## Calculated ionisation energy and minimum direct gap of single layers

Calculations with PBEsol+D3(BJ), run in GPAW 26.7.0, supply the ionisation energy and minimum direct gap of the 17 single layers in the table. All calculations start from structures that PBE+D3(BJ) had already relaxed.

| crystal | ionisation energy (eV) | minimum direct gap (eV) |
|---|---|---|
| GeSn2Se6 | 5.8 | 0.312 |
| InCuTe2 | 4.5 | 0.867 |
| BiSbSe3 | 5.5 | 1.062 |
| Bi4Sb2Te9 | 5.0 | 1.121 |
| InTe | 5.5 | 1.613 |
| GaIn3Se3S | 6.1 | 1.706 |
| GaTe | 5.1 | 1.898 |
| SbAsI6 | 5.8 | 2.133 |
| Bi2BrClO2 | 7.2 | 2.458 |
| TeO2 | 5.6 | 2.541 |
| SbBr3 | 6.7 | 2.597 |
| LiBiBr4 | 7.0 | 2.652 |
| PbI2 | 6.4 | 2.822 |
| LiIO4 | 8.4 | 3.116 |
| AlBr3 | 6.7 | 4.058 |
| CaHBr | 7.0 | 4.130 |
| ZnCdCl4 | 7.9 | 4.138 |

- At the top of the range in ionisation energy stands LiIO4 with 8.4 eV. At the bottom stands InCuTe2 with 4.5 eV.
- Crystals with a larger minimum direct gap tend to have a higher ionisation energy as well.
- GaTe and GeSn2Se6 run against this trend: GaTe has the larger minimum direct gap (1.898 eV against 0.312 eV), yet its ionisation energy is lower, 5.1 eV against 5.8 eV.
- A further exception involves PbI2 and Bi2BrClO2. The minimum direct gap of PbI2 is larger than that of Bi2BrClO2 (2.822 eV versus 2.458 eV), but the ionisation energy of PbI2, at 6.4 eV, is lower than the 7.2 eV of Bi2BrClO2.
- Of the crystals in the table, 5 contain tellurium. Their mean ionisation energy is 5.1 eV, against 6.7 eV for the remainder.